**The change in volume per atom and distance to the site's neighbours of point defects in crystals that contain scandium**

In the following table you will find 7 point defects in crystals that contain scandium together with their change in volume per atom and distance to the site's neighbours. All of these numbers were calculated with PBE in VASP.

| crystal | crystal structure | defect | change in volume (%) | mean distance to neighbours (Å) |
|---|---|---|---|---|
| Sc6AlInN8 | Pmmm | 6.25% C | 0.7 | 2.26 |
| Sc4Al2InN7 | R3m | 4.76% O | -0.2 | 2.28 |
| Sc3AlN4 | R-3m | 16.7% Cd | 2.8 | 2.42 |
| ScAlMgO4 | R3m | Ti-doped, +0.5% biaxial strain in the (0001) plane, cell of 28 atoms | 1.3 | 1.99 |
| ScCo2 | cubic Laves | 12.5% Zr | 0.1 | 2.89 |
| Sc3InN | P4/mmm | 16.7% O, −0.5% biaxial strain in the (001) plane | -0.1 | 2.25 |
| ScAl2Ga3N6 | P31m | 11.1% Pb | 3.2 | 2.29 |

The largest distance to the site's neighbours in the table belongs to ScCo2 with 12.5% Zr, at 2.89 Å, and the smallest to Ti-doped ScAlMgO4, at 1.99 Å. Knowing the change in volume per atom of a crystal in this table tells me little about its distance to the site's neighbours.